# The band gap on the k-point mesh, volume per atom and net spin moment per atom of crystals that contain boron

Calculations with PBE+U in VASP provide the band gap on the k-point mesh, volume per atom and net spin moment per atom of 7 crystals that contain boron, which are set out in the table below. Zero stands for any gap under 0.1 eV.

| crystal | structure | gap on the k-point mesh (eV) | volume per atom (Å³) | net moment per atom (μB) |
|---|---|---|---|---|
| CrCdB3O7 | Cmme | 2.58 | 9.0 | 0.00 |
| Li6MnB4O10 | P-1 | 3.57 | 9.9 | 0.24 |
| VZn3B2O8 | Pmc2_1 | 1.69 | 10.1 | 0.07 |
| EuFe6Co6B6 | R-3m | 0.00 | 10.3 | 0.37 |
| Cr2CdB2O7 | Pmn2_1 | 1.55 | 10.3 | 0.50 |
| EuCrBC | Pmmn | 0.00 | 13.5 | 1.76 |
| EuOs2B2 | Fddd | 0.00 | 15.4 | 1.33 |

The band gap on the k-point mesh and the volume per atom tend to run in opposite directions here: a larger band gap on the k-point mesh usually goes together with a smaller volume per atom. Li6MnB4O10 runs against this tendency: its band gap on the k-point mesh of 3.57 eV is larger than that of CrCdB3O7 (2.58 eV), yet its volume per atom, 9.9 Å³, is larger than the 9.0 Å³ found for CrCdB3O7. Taken as a group, the 4 crystals that contain oxygen show a mean band gap on the k-point mesh of 2.35 eV, compared with 0.00 eV for the others.